Computed density, band gap and lattice parameter a for crystals of space group P3m1 that contain oxygen

Using PBE+D3(BJ) as implemented in CP2K 2026.2, we computed the density, band gap and lattice parameter a of 6 crystals of space group P3m1 that contain oxygen. The table below summarizes these values.

| crystal | density (g/cm³) | band gap (eV) | a (Å) |
|---|---|---|---|
| LaAgSO | 5.6 | 0.2 | 4.1806 |
| LiBO2 | 2.8 | 4.0 | 2.6639 |
| MgZn5O6 | 5.1 | 1.0 | 3.2771 |
| MgZnO2 | 4.2 | 1.7 | 3.2957 |
| LaLuO3 | 8.2 | 4.1 | 3.7718 |
| InCuO2 | 6.2 | 0.0 | 3.4768 |

Of all the entries, LaAgSO reaches the largest lattice parameter a, 4.1806 Å, whereas LiBO2 shows the smallest, 2.6639 Å. As a rule, though not without exceptions, a larger lattice parameter a goes along with a higher density in this set. An exception is LaAgSO: its lattice parameter a is larger than that of LaLuO3 (4.1806 Å against 3.7718 Å), yet its density is lower (5.6 g/cm³ against 8.2 g/cm³).